### Crystals of space group P-6: mean nearest-neighbour distance and elastic constant C44 from calculations

For 13 crystals of space group P-6 we calculated the mean nearest-neighbour distance and elastic constant C44 with PET-OMat-S in UPET, and the table collects the results. The mean atomic mass is not a calculated result. It follows directly from the formula.

| crystal | mean atomic mass (u) | mean nearest-neighbour distance (Å) | C44 (GPa) |
|---|---|---|---|
| Ti3Cr2MoN6 | 35.6 | 2.00 | 115.37 |
| Ti3CrMo2N6 | 39.3 | 2.01 | 120.78 |
| ZrVRuN3 | 47.5 | 2.09 | 74.86 |
| Ti3Co3SiGe2 | 54.9 | 2.42 | 102.26 |
| Ti6FeTeS | 55.9 | 2.51 | 63.86 |
| Ca3Ag3AsP2 | 64.5 | 2.79 | 39.60 |
| Ni3Mo3SiGe2 | 70.8 | 2.41 | 119.12 |
| ZrTa2Nb2WN6 | 75.6 | 2.09 | 172.16 |
| Ta2CrN3 | 76.0 | 2.05 | 124.91 |
| Zr2HfW3N6 | 83.0 | 2.08 | 155.24 |
| Ru6SiGe2 | 86.6 | 2.43 | 106.87 |
| CuPb2S3 | 95.7 | 2.41 | 0.66 |
| Pt6Si2Pb | 159.3 | 2.53 | 25.43 |

If you sort by mean nearest-neighbour distance, the elastic constant C44 tends to drop as you go along. It is a tendency, not a strict rule. ZrTa2Nb2WN6 and Ti3Cr2MoN6 go against the trend. ZrTa2Nb2WN6 has the larger mean nearest-neighbour distance of the two (2.09 Å versus 2.00 Å), but its elastic constant C44 of 172.16 GPa is higher than the 115.37 GPa we get for Ti3Cr2MoN6. Take Ti3Co3SiGe2 and CuPb2S3, with mean nearest-neighbour distance values of 2.42 Å and 2.41 Å. Those are nearly the same, but the elastic constant C44 comes out as 102.26 GPa for Ti3Co3SiGe2 and 0.66 GPa for CuPb2S3. A quick split helps here: the 6 crystals that contain nitrogen come to 127.22 GPa in mean elastic constant C44, the others to 65.40 GPa.